Calculated mean nearest-neighbour distance and density of crystals that contain silicon

The mean nearest-neighbour distance and density of 9 crystals that contain silicon were calculated with PET-OMat-S. The program was UPET. The results are in the table. Note the mean atomic mass column. It is taken from the formula, not from the calculations.

| crystal | structure | mean nearest-neighbour distance (Å) | mean atomic mass (u) | density (g/cm³) |
|---|---|---|---|---|
| Mg2SiO4 | Pnma | 1.7732 | 20.1 | 3.12 |
| Si2C | Cm | 1.8383 | 22.7 | 2.88 |
| Au4SiPbAs2P2 | Amm2 | 2.4202 | 123.5 | 9.54 |
| Al2Ru3W3Si | P-6 | 2.4757 | 104.1 | 11.75 |
| TaSiGe4Pb2 | P-42m | 2.5431 | 114.2 | 6.73 |
| Li2Ga2SiGe | P-4m2 | 2.5644 | 42.3 | 4.03 |
| HfTa2Si4Ge2 | C222 | 2.6054 | 88.7 | 9.36 |
| CsLaSi4 | C222_1 | 2.7058 | 64.0 | 4.30 |
| Hf2SiGe | Pmmm | 2.7234 | 114.4 | 10.33 |

Crystals with a higher mean atomic mass mostly have a higher density as well. The trend has exceptions. One is Au4SiPbAs2P2. Its mean atomic mass is 123.5 u, above the 104.1 u of Al2Ru3W3Si. But its density, 9.54 g/cm³, is lower than the 11.75 g/cm³ of Al2Ru3W3Si. Density equals mean atomic mass divided by volume per atom. For Au4SiPbAs2P2 the volume per atom is 21.5 Å³. For Al2Ru3W3Si it is 14.7 Å³. This difference outweighs the heavier atoms of Au4SiPbAs2P2, and so Au4SiPbAs2P2 is less dense. Of all the crystals, Al2Ru3W3Si has the highest density. It is 11.75 g/cm³. At the other end stands Si2C, with 2.88 g/cm³. A similar mean atomic mass does not mean a similar density. TaSiGe4Pb2 and Hf2SiGe show this. Their mean atomic mass values are 114.2 u and 114.4 u. Their density values are 6.73 g/cm³ and 10.33 g/cm³.